For 10 crystals of space group P-43m, the lattice thermal conductivity at 300 K and mean nearest-neighbour distance were calculated with PET-OMat-S using UPET 0.3.1. The results are given below. The mean atomic mass in the table is taken from the chemical formula, not from the calculations.

| crystal | lattice thermal conductivity at 300 K (W/(m K)) | mean nearest-neighbour distance (Å) | mean atomic mass (u) |
|---|---|---|---|
| Al4SbP3 | 29.95 | 2.442 | 40.3 |
| Si7Ge | 62.85 | 2.376 | 33.7 |
| Si5Ge3 | 78.60 | 2.396 | 44.8 |
| Cd3HgTe4 | 1.93 | 2.872 | 131.0 |
| Hf3SnO8 | 2.86 | 2.072 | 65.2 |
| Al3GaP4 | 41.65 | 2.384 | 34.3 |
| Hf3TiO8 | 3.48 | 2.003 | 59.3 |
| Ga3BAs4 | 25.75 | 2.285 | 65.0 |
| GaB3As4 | 60.46 | 2.174 | 50.2 |
| Si3C5 | 199.81 | 1.743 | 18.0 |

The mean nearest-neighbour distance ranges from 1.743 Å for Si3C5 to 2.872 Å for Cd3HgTe4. Sorting by the lattice thermal conductivity at 300 K does not bring the mean nearest-neighbour distance into any recognizable order.